# The minimum direct gap and density of crystals that contain molybdenum

Using the unnamed code at the r2SCAN level, the minimum direct gap and density were worked out for 9 crystals that contain molybdenum, as the table shows.

| crystal | structure | minimum direct gap (eV) | density (g/cm³) |
|---|---|---|---|
| CsLiMoO4 | F-43m | 5.063 | 3.342 |
| LiGaMo2O8 | P-1 | 4.010 | 4.215 |
| MoO3 | P2_1/c | 1.957 | 4.458 |
| SrMoO4 | I4_1/a | 4.164 | 4.686 |
| WMo2O9 | P-3m1 | 0.599 | 5.276 |
| MoTe3O12 | P4/m | 1.500 | 5.436 |
| MoSnH2O6 | R-3 | 2.248 | 5.886 |
| W3MoO12 | P4 | 1.150 | 6.433 |
| MoSiSn | P3_212 | 0.491 | 8.177 |

Broadly, the crystals with the higher densities were those with the smaller minimum direct gaps. One exception was MoSnH2O6 compared with WMo2O9. Its density was higher, at 5.886 g/cm³ versus 5.276 g/cm³, but its minimum direct gap, at 2.248 eV, was larger than the 0.599 eV of WMo2O9. At one end of the range was MoSiSn, with a density of 8.177 g/cm³. At the other was CsLiMoO4, with 3.342 g/cm³.